Below are 17 point defects in crystals that contain lithium with their maximum gap near the Fermi level and maximum atomic spin moment, calculated with HSE06 using VASP. The crystal structures were relaxed beforehand with PBE.

```
crystal     crystal structure                                                                 defect  max. gap near the Fermi level (eV)  max. spin moment of an atom (μB)
Li4SeS                   R-3m                                                                 25% As                                1.77                             0.340
Na2LiGaAs2               Cmce                                             Si-doped, cell of 24 atoms                                0.71                             0.166
Li3PO4                 Pmn2_1                             Li vacancy (site 1 of 2), cell of 31 atoms                                7.18                             0.143
LiI                  wurtzite  I vacancy, −1.2% biaxial strain in the (0001) plane, cell of 35 atoms                                3.08                             0.023
LiNbMnO4               P4_322                                    Li-on-Mn antisite, cell of 28 atoms                                1.62                             4.543
LiBr                rock salt                                           Br vacancy, cell of 53 atoms                                3.81                             0.007
LiMgH3                    R3c                                           Mg vacancy, cell of 69 atoms                                4.28                             0.162
NaLiS2                   P3m1                       S-on-Li antisite (site 2 of 4), cell of 48 atoms                                0.88                             0.386
LiHF2                    R-3m                                              O-doped, cell of 32 atoms                                6.17                             0.763
Li4Br3Cl                  I-4                                far pair of S dopants, cell of 32 atoms                                3.81                             0.513
LiH2N                     I-4                            Li vacancy (14-fold site), cell of 31 atoms                                3.46                             0.193
LiCrO2                   C2/m                                            O vacancy, cell of 31 atoms                                2.75                             3.192
Na3LiI4                 P-43m                                      Cu interstitial, cell of 33 atoms                                3.07                             0.207
LiMnO2                   Pmmn                                      Li interstitial, cell of 33 atoms                                2.18                             4.151
KNaLi2Se2                P4mm                         6.25% P, +1% biaxial strain in the (001) plane                                1.43                             0.316
Li16Nb2N8O                R-3                              N vacancy (site 1 of 2), cell of 26 atoms                                1.74                             0.377
Li2Be2GeS                P4mm                                    Be-on-Ge antisite, cell of 24 atoms                                0.51                             0.000
```

- The maximum gap near the Fermi level is largest for the Li vacancy in Li3PO4 (7.18 eV) and smallest for the Be-on-Ge antisite in Li2Be2GeS (0.51 eV).
- Sorting by maximum atomic spin moment leaves the maximum gap near the Fermi level scattered without a visible pattern.
- Averaged over the 3 crystals that contain sulfur, the maximum gap near the Fermi level is 1.05 eV. For the others it is 3.23 eV.